Volume per atom and density computed for crystals with the fluorite structure that contain rhodium

We used VASP 6.6.1 with PBE to calculate the volume per atom and density of 6 crystals with the fluorite structure that contain rhodium, and the table summarizes what came out. Unlike the other columns, the mean atomic mass comes straight from the chemical formula and was not calculated.

```
crystal,mean atomic mass (u),volume per atom (Å³),density (g/cm³)
AlRh2,77.6,15.8,8.2
TlRh2,136.7,20.0,11.4
CuRh2,89.8,15.4,9.7
RhO2,45.0,9.9,7.6
RhRu2,101.7,16.6,10.2
PdRh2,104.1,17.2,10.1
```

Across the table, the volume per atom ranges from 9.9 Å³ for RhO2 to 20.0 Å³ for TlRh2. There is a general tendency for the volume per atom to be larger where the mean atomic mass is higher. CuRh2 and AlRh2 go against this tendency: with a mean atomic mass of 89.8 u, CuRh2 exceeds AlRh2 (77.6 u) in this respect, yet its volume per atom, 15.4 Å³, is smaller than that of AlRh2, 15.8 Å³.